# Minimum direct gaps in a set of crystals that contain selenium

What follows is a table of minimum direct gaps for 9 crystals that contain selenium, computed with LDA+SOC in GPAW. For the structures themselves, a prior relaxation with r2SCAN+D3(BJ) was used. Unlike the other columns, the mean atomic mass follows from the formula alone.

```
crystal,structure,minimum direct gap (eV),mean atomic mass (u)
SeO2,Aea2,1.921,37
AlSe,R3m,1.810,53
Mo2SeS3,Pm,1.400,61
Ga2SeS,P6_3mc,1.092,63
GaSe,P6_3/mmc,0.717,74
GaSe,R3m,0.715,74
ZrSe3,P2_1/m,0.480,82
GaInSe2,P-6m2,0.351,86
HfPtSe2S2,Pm,0.637,99
```

By and large, the mean atomic mass is lower for crystals whose minimum direct gap is larger. Against the tendency, HfPtSe2S2 and ZrSe3 stand the other way round in mean atomic mass: HfPtSe2S2 has the larger minimum direct gap (0.637 eV vs. 0.480 eV), but a mean atomic mass of 99 u, which is higher than 82 u.